## Density, formation energy and volume per atom of crystals that contain phosphorus

Let us work through a set of 9 crystals that contain phosphorus. Their density, formation energy and volume per atom were calculated with VASP 6.6.1 at the PBEsol level and are listed below. The mean atomic mass is not a result of the calculations. It follows directly from the chemical formula.

```
crystal           density (g/cm³)  formation energy (eV/atom)  volume per atom (Å³)  mean atomic mass (u)
Ag3SiP7 (P2_1/m)             4.72                     -0.0677                  18.2                 51.68
GaBP2 (P3m1)                 3.80                     -0.1491                  15.6                 35.62
NbVAsP (Imm2)                6.89                     -0.8169                  15.1                 62.44
Co4W4B2AsP (Pm)             13.46                     -0.3664                  11.3                 91.55
Ga4As2PN (Amm2)              5.20                     -0.2046                  18.9                 59.21
ZrIrP2 (P4/nmm)              9.18                     -0.8786                  15.6                 86.35
AlGaAsP (Pmm2)               3.91                     -0.4203                  21.5                 50.65
TaP4 (C2/c)                  5.98                     -0.3770                  16.9                 60.97
Be2Pb2As3P (R3m)             6.33                      0.1005                  22.6                 86.02
```

Of all the crystals listed, Co4W4B2AsP has the highest density, 13.46 g/cm³, while GaBP2 has the lowest, 3.80 g/cm³. Comparing the columns, crystals with a higher mean atomic mass mostly have a higher density as well.

Compare Be2Pb2As3P and NbVAsP. Be2Pb2As3P has the higher mean atomic mass, 86.02 u against 62.44 u. But its density, 6.33 g/cm³, is lower than the 6.89 g/cm³ of NbVAsP. Although its atoms are heavier, Be2Pb2As3P is the less dense of the two, because they take up more room: 22.6 Å³ per atom against 15.1 Å³ for NbVAsP. Among the crystals, 3 contain gallium. Their density averages 4.30 g/cm³, and that of the other crystals averages 7.76 g/cm³.